**Crystals that contain aluminium: elastic constant C12 and volume per atom**

GPAW calculations with rSCAN give the elastic constant C12 and volume per atom of the 7 crystals that contain aluminium listed here. Unlike the other columns, the mean atomic mass is fixed by the formula alone.

| crystal | C12 (GPa) | volume per atom (Å³) | mean atomic mass (u) |
|---|---|---|---|
| AlSb (zinc blende) | 40 | 29.347 | 74.37 |
| ScAlN2 (P4/mmm) | 55 | 9.972 | 24.99 |
| AlAs (zinc blende) | 55 | 22.888 | 50.95 |
| Al4AsP3 (I-42m) | 64 | 21.046 | 34.47 |
| YAlN2 (P4/mmm) | 68 | 12.004 | 35.98 |
| AlNi (CsCl type) | 152 | 11.746 | 42.84 |
| AlN (rock salt) | 182 | 8.234 | 20.49 |

Where the volume per atom is larger, the elastic constant C12 is usually lower. An exception is YAlN2: its volume per atom is larger than that of ScAlN2 (12.004 Å³ against 9.972 Å³), yet its elastic constant C12 is higher (68 GPa against 55 GPa). AlN has the highest elastic constant C12 (182 GPa), AlSb the lowest (40 GPa).